# Comparing volume per atom and net spin moment per atom across crystals of three elements

For 9 crystals of three elements, we compute the volume per atom and net spin moment per atom with PBEsol, using VASP, and collect the results in the table below.

| crystal | structure | volume per atom (Å³) | net moment per atom (μB) |
|---|---|---|---|
| Cr3Mo4N7 | C2/m | 9.31 | 0.52 |
| Ca2Mn3O8 | C2/m | 11.37 | 0.69 |
| Gd2Se2O | Pnma | 21.92 | 2.80 |
| ZrGa2Fe2 | I4/mmm | 14.75 | 0.80 |
| VCo4Si | Pmc2_1 | 10.51 | 0.18 |
| CrAgS2 | C2/m | 18.00 | 0.00 |
| Li2FeSe3 | C2/m | 17.32 | 0.32 |
| V6AlGe | Pm-3 | 13.22 | 0.14 |
| Mn2CoSi | F-43m | 10.68 | 0.75 |

For this set of crystals, knowing the net spin moment per atom tells us little about the volume per atom. The largest volume per atom we find is that of Gd2Se2O, 21.92 Å³, and the smallest volume per atom is that of Cr3Mo4N7, 9.31 Å³.